In a series of SevenNet 0.13.0 calculations with SevenNet-l3i5+D3(BJ), the volume per atom and density were determined for 11 crystals that contain gallium, and the table summarizes the outcome. The mean atomic mass listed for each crystal follows from its formula alone and does not come from the calculations.

<table>
<tr><th>crystal</th><th>mean atomic mass (u)</th><th>volume per atom (Å³)</th><th>density (g/cm³)</th></tr>
<tr><td>Sc2AlGaO6 (P-6m2)</td><td>28</td><td>10.8</td><td>4.358</td></tr>
<tr><td>GaAlN2 (P-4m2)</td><td>31</td><td>10.9</td><td>4.737</td></tr>
<tr><td>AlGa2N3 (Cmc2_1)</td><td>35</td><td>11.1</td><td>5.190</td></tr>
<tr><td>ScGaIn2N4 (R-3m)</td><td>50</td><td>11.6</td><td>7.140</td></tr>
<tr><td>GaInCdO4 (R3m)</td><td>52</td><td>13.1</td><td>6.545</td></tr>
<tr><td>LiGaS2 (I-42d)</td><td>35</td><td>19.4</td><td>3.014</td></tr>
<tr><td>GaAlP2 (R3m)</td><td>40</td><td>20.1</td><td>3.271</td></tr>
<tr><td>AlGa5AsP5 (Cm)</td><td>50</td><td>20.9</td><td>4.007</td></tr>
<tr><td>GaInS2 (P6_3mc)</td><td>62</td><td>24.0</td><td>4.303</td></tr>
<tr><td>GaSe (P-6m2)</td><td>74</td><td>24.5</td><td>5.032</td></tr>
<tr><td>Ga3InTe4 (P3m1)</td><td>104</td><td>31.0</td><td>5.590</td></tr>
</table>

As a rule, though not without exceptions, the crystals with a larger volume per atom are also those with a higher mean atomic mass. An exception to the trend appears when LiGaS2 is compared with ScGaIn2N4. The volume per atom of LiGaS2, 19.4 Å³, is larger than that of ScGaIn2N4, 11.6 Å³, and still its mean atomic mass is lower, 35 u against 50 u. Within the table, Ga3InTe4 has the largest volume per atom, at 31.0 Å³, while Sc2AlGaO6 has the smallest, at 10.8 Å³.